Computed maximum gap near the Fermi level, maximum atomic spin moment and distance to the site's neighbours for a set of phosphorus-doped crystals

The table lists the maximum gap near the Fermi level, maximum atomic spin moment and distance to the site's neighbours of 15 phosphorus-doped crystals, which I calculated with r2SCAN+D3(BJ)-ATM in the unnamed plane-wave code.

| crystal | crystal structure | defect | max. gap near the Fermi level (eV) | max. spin moment of an atom (μB) | mean distance to neighbours (Å) |
|---|---|---|---|---|---|
| Ba3In2SeO5 | P4/mmm | P-doped, cell of 44 atoms | 0.2 | 0.7 | 3.86 |
| TiO2 | Pnma | P-doped, cell of 24 atoms | 0.4 | 0.5 | 2.39 |
| GaAgSe2 | I-42d | P-doped, cell of 32 atoms | 0.7 | 0.3 | 2.36 |
| Ba2LaTaO6 | R-3 | P-doped, cell of 30 atoms | 1.0 | 0.5 | 2.57 |
| BiVO4 | I4_1/amd | P-doped, cell of 36 atoms | 1.0 | 0.4 | 2.21 |
| Ba3MoO6 | C2/m | P-doped, cell of 30 atoms | 1.1 | 0.5 | 2.60 |
| ZnGeO3 | R3c | P-doped, cell of 40 atoms | 1.2 | 0.4 | 2.19 |
| CsCuC2 | P4_2/mmc | P-doped, cell of 32 atoms | 1.2 | 0.3 | 1.63 |
| LiTaO3 | R3c | P-doped, cell of 40 atoms | 1.2 | 0.4 | 2.42 |
| Sr3Al2O6 | I4/mmm | P-doped, cell of 44 atoms | 1.2 | 0.4 | 2.23 |
| NbAlO4 | C2/m | P-doped, cell of 48 atoms | 1.4 | 0.4 | 2.27 |
| BaZrO3 | cubic perovskite | P-doped, cell of 40 atoms | 1.4 | 0.5 | 2.43 |
| LaCO | C2/m | P-doped, cell of 24 atoms | 1.6 | 0.2 | 1.62 |
| Ba2LaSbO6 | R-3 | P-doped, cell of 40 atoms | 2.3 | 0.4 | 2.36 |
| MgO | I4/mmm | P-doped, +0.8% biaxial strain in the (001) plane, cell of 54 atoms | 3.4 | 0.3 | 2.32 |

As a tendency, I see a larger maximum atomic spin moment in the crystals whose distance to the site's neighbours is larger. An exception to this tendency: P-doped GaAgSe2 has a distance to the site's neighbours of 2.36 Å, above the 2.21 Å of P-doped BiVO4, but its maximum atomic spin moment (0.3 μB) is smaller than that of P-doped BiVO4 (0.4 μB). I find a further exception in P-doped ZnGeO3 and P-doped MgO. For P-doped ZnGeO3 I get a distance to the site's neighbours of 2.19 Å and a maximum atomic spin moment of 0.4 μB, whereas P-doped MgO, with the larger distance to the site's neighbours of 2.32 Å, has a maximum atomic spin moment of 0.3 μB, which is smaller.